This table covers 6 crystals of the NiAs type. For each crystal it gives the lattice parameter c, formation energy and Fermi velocity. The values come from calculations with LDA in GPAW.

| crystal | c (Å) | formation energy (eV/atom) | mean Fermi velocity (×10⁵ m/s) |
|---|---|---|---|
| GaSb | 6.9883 | 0.0363 | 9.45 |
| GaAs | 6.3335 | -0.0295 | 9.10 |
| GaBi | 7.2198 | 0.0982 | 9.03 |
| GaP | 6.0617 | -0.0313 | 7.80 |
| MoP | 6.3617 | -0.7296 | 6.14 |
| CoB | 3.7298 | -0.3782 | 5.49 |

The lattice parameter c ranges from 3.7298 Å for CoB to 7.2198 Å for GaBi. The formation energy and the lattice parameter c tend to rise together. There may be exceptions. An exception is GaP. Its formation energy of -0.0313 eV/atom is higher than the -0.7296 eV/atom of MoP. Its lattice parameter c of 6.0617 Å is smaller than the 6.3617 Å of MoP. The series GaP 6.0617 Å, GaAs 6.3335 Å, GaSb 6.9883 Å, GaBi 7.2198 Å replaces one element by the next one down the group. Each step raises the lattice parameter c.